The following table holds calculated surface energy and density of states near the Fermi level for 16 films that contain sulfur. The calculations used r2SCAN and were run in the unnamed plane-wave code.

\begin{tabular}{lrrrr}
\hline
crystal & crystal structure & film & surface energy (J/m²) & DOS within 0.2 eV of the Fermi level (states/eV per atom) \\
\hline
PaSO(110) & half-Heusler & 6.3 Å & 0.3 & 2.06 \\
PtS2(110) & Pa-3 & 10.3 Å & 0.3 & 0.52 \\
CoSbS(100) & Pmn2\_1 & 5.4 Å & 1.2 & 0.63 \\
V5S4(101) & I4/m & 11.8 Å & 1.6 & 0.63 \\
Cd4TeS3(11-20) & R-3m & 5.8 Å & 0.7 & 0.35 \\
Cu2PS4(101) & I-42m & 13.8 Å & 0.3 & 0.88 \\
Ti2CS(11-20) & P6\_3/mmc & 7.9 Å & 2.4 & 0.46 \\
CoS(10-10) & NiAs type & 8.6 Å & 0.7 & 0.82 \\
Zr2S(11-20) & CdI2 type & 7.0 Å & 1.7 & 0.91 \\
Sc6As2S(110) & C2/m & 14.1 Å & 1.5 & 1.11 \\
Cd3SeS2(11-20) & P-3m1 & 5.8 Å & 0.8 & 0.25 \\
TiS(10-10) & NiAs type & 5.6 Å & 0.9 & 0.54 \\
Nb3S4(0001) & P6\_3/m & 6.7 Å & 1.1 & 0.48 \\
Ta2CS(11-20) & R-3m & 4.9 Å & 2.0 & 0.51 \\
NbPS(001) & Immm & 6.0 Å & 1.5 & 0.34 \\
CoMo2S4(010) & C2/m & 8.0 Å & 1.0 & 0.44 \\
\hline
\end{tabular}

The density of states near the Fermi level ranges from 0.25 states/eV per atom for Cd3SeS2(11-20) to 2.06 states/eV per atom for PaSO(110). Knowing the density of states near the Fermi level of a crystal here says little about its surface energy. Although the density of states near the Fermi level of PtS2(110) (0.52 states/eV per atom) is close to that of Ta2CS(11-20) (0.51 states/eV per atom), their surface energies differ clearly, at 0.3 J/m² and 2.0 J/m².